**Table of volume per atom and bulk modulus for crystals of two elements**

For 8 crystals of two elements, the volume per atom and bulk modulus below were calculated with PET-OMat-S in UPET.

| crystal | volume per atom (Å³) | bulk modulus (GPa) |
|---|---|---|
| Si3Sn (Fmm2) | 25.1 | 63.4 |
| Si7Ge5 (P3m1) | 21.7 | 71.8 |
| AlAg7 (Fm-3m) | 17.5 | 90.9 |
| Ge7C5 (R3) | 14.1 | 121.5 |
| NiAu3 (Cu3Au type) | 16.2 | 147.1 |
| Co2Cu3 (Immm) | 11.5 | 160.8 |
| TiMo (CsCl type) | 15.8 | 167.8 |
| FeNi5 (Pmmm) | 10.9 | 183.2 |

Volume per atom and bulk modulus mostly move in opposite directions here. One exception: NiAu3 has a larger volume per atom than Ge7C5 (16.2 Å³ against 14.1 Å³), while its bulk modulus is higher (147.1 GPa against 121.5 GPa). The bulk modulus ranges from 63.4 GPa for Si3Sn to 183.2 GPa for FeNi5.